Results for crystals of space group P2_1/m that contain germanium: densities of states near the Fermi level

For 6 crystals of space group P2_1/m that contain germanium, the table gives the densities of states near the Fermi level as calculated with PBE. The calculations were run in Quantum ESPRESSO. Before these calculations, the structures had been relaxed with a different method, PBEsol. The mean atomic mass follows from the formula of each crystal, so it is known before any calculation is run.

| crystal | mean atomic mass (u) | DOS within 0.2 eV of the Fermi level (states/eV per atom) |
|---|---|---|
| Pt2SiGe | 122.7 | 0.244 |
| PdPtSiGe | 100.6 | 0.263 |
| NiPtGe2 | 99.8 | 0.350 |
| Pd2SiGe | 78.4 | 0.286 |
| NiRuGe2 | 76.3 | 0.415 |
| Ni2SiGe | 54.5 | 0.291 |

The density of states near the Fermi level ranges from 0.244 states/eV per atom for Pt2SiGe to 0.415 states/eV per atom for NiRuGe2. Across most of the table, the crystals with a higher mean atomic mass are the ones with a lower density of states near the Fermi level. This does not hold for NiPtGe2 and Pd2SiGe. Although NiPtGe2 has the higher mean atomic mass of the two (99.8 u against 78.4 u), its density of states near the Fermi level is higher, at 0.350 states/eV per atom against 0.286 states/eV per atom. If only the 3 crystals that contain nickel are considered, the mean density of states near the Fermi level is 0.352 states/eV per atom. The remaining crystals give a mean of 0.264 states/eV per atom.